The band gaps of 6 crystals of space group Pmm2 are shown below. They were computed with Quantum ESPRESSO 7.5 at the PBEsol level. The mean atomic mass depends only on the formula. The calculations do not affect it.

| crystal | band gap (eV) | mean atomic mass (u) |
|---|---|---|
| TaVP2 | 0.000 | 73.46 |
| Ag3Sb | 0.000 | 111.34 |
| Fe2Ni2AuPt3 | 0.000 | 126.41 |
| ScTi2AuO6 | 1.274 | 43.37 |
| ScHf2AuO6 | 1.422 | 69.49 |
| ScZr2AuO6 | 1.462 | 52.04 |

The band gap and the mean atomic mass tend to move in opposite directions. A larger band gap usually goes with a lower mean atomic mass. ScHf2AuO6 and ScTi2AuO6 are an exception. ScHf2AuO6 has the larger band gap (1.422 eV against 1.274 eV). Yet its mean atomic mass is higher, at 69.49 u against 43.37 u.

The band gap neither rises nor falls steadily along the series ScTi2AuO6 1.274 eV, ScZr2AuO6 1.462 eV, ScHf2AuO6 1.422 eV. The mean band gap is 1.386 eV for the 3 crystals that contain oxygen. It is 0.000 eV for the rest.